Computed elastic constant C12, maximum zone-centre phonon frequency without LO shift, elastic constant C11 and elastic constant C13 for crystals of space group R3m

Below are 9 crystals of space group R3m. For each one the table gives the elastic constant C12, maximum zone-centre phonon frequency without LO shift, elastic constant C11 and elastic constant C13, as calculated with PBEsol in Quantum ESPRESSO 7.5.

| crystal | C12 (GPa) | max. phonon at Γ, no LO shift (cm⁻¹) | C11 (GPa) | C13 (GPa) |
|---|---|---|---|---|
| Al5As4P | 47.8 | 434 | 137.03 | 39 |
| AlInAs2 | 41.6 | 348 | 111.94 | 35 |
| InBP2 | 48.0 | 719 | 119.95 | 60 |
| ZnAlAsSe | 45.5 | 365 | 121.08 | 38 |
| ZrSiGe4N8 | 153.1 | 940 | 411.05 | 127 |
| GaBSbAs | 42.1 | 608 | 169.07 | 34 |
| HfSnO3 | 123.3 | 595 | 246.82 | 83 |
| InCdAsS | 43.4 | 272 | 94.15 | 37 |
| ScZnAlO4 | 203.9 | 768 | 231.91 | 88 |

For maximum zone-centre phonon frequency without LO shift, the extremes are ZrSiGe4N8 (940 cm⁻¹), with the highest value, and InCdAsS (272 cm⁻¹), with the lowest value. On the whole, elastic constant C11 and maximum zone-centre phonon frequency without LO shift go together here: where the elastic constant C11 is higher, the maximum zone-centre phonon frequency without LO shift is usually higher too.

Counterexample: Al5As4P, elastic constant C11 137.03 GPa, maximum zone-centre phonon frequency without LO shift 434 cm⁻¹, against InBP2, elastic constant C11 119.95 GPa, maximum zone-centre phonon frequency without LO shift 719 cm⁻¹. The elastic constant C11 is higher for Al5As4P, the maximum zone-centre phonon frequency without LO shift lower. InBP2 and ZnAlAsSe have nearly the same elastic constant C11 (119.95 GPa and 121.08 GPa), but their maximum zone-centre phonon frequency without LO shift differs clearly: 719 cm⁻¹ against 365 cm⁻¹. Splitting the table, the 5 entries that contain arsenic come out at a mean maximum zone-centre phonon frequency without LO shift of 405 cm⁻¹, compared with 756 cm⁻¹ for the remainder.